## Volume per atom, minimum optical phonon frequency and maximum zone-centre phonon frequency without LO shift calculated for crystals of space group Amm2

The following table gives volume per atom, minimum optical phonon frequency and maximum zone-centre phonon frequency without LO shift for 9 crystals of space group Amm2. The values were obtained with SevenNet-l3i5+D3(BJ), as implemented in SevenNet.

\begin{tabular}{lrrr}
\hline
crystal & volume per atom (Å³) & min. optical phonon at Γ (cm⁻¹) & max. phonon at Γ, no LO shift (cm⁻¹) \\
\hline
Ga4SbAs2P & 23.407 & 55.7 & 328.9 \\
Sr2ZrTiO6 & 13.528 & 68.4 & 758.9 \\
BaTi2SnO6 & 12.966 & 24.4 & 641.1 \\
ScTaPb2O6 & 13.851 & 42.0 & 727.8 \\
TaNbV2O10 & 16.010 & -38.2 & 954.9 \\
BaSrTi2O6 & 12.553 & -46.9 & 707.4 \\
ScVPb2O6 & 13.597 & 41.4 & 777.9 \\
KLaZr2O6 & 14.476 & -35.5 & 744.0 \\
KLaTi2O6 & 11.981 & 48.4 & 740.2 \\
\hline
\end{tabular}

In this table, the maximum zone-centre phonon frequency without LO shift and the volume per atom show no clear relation. The 4 crystals that contain titanium have a mean volume per atom of 12.757 Å³. For the others, the mean is 16.268 Å³. Negative entries in the phonon table denote imaginary frequencies. Their presence indicates that the structure is not stable in this form.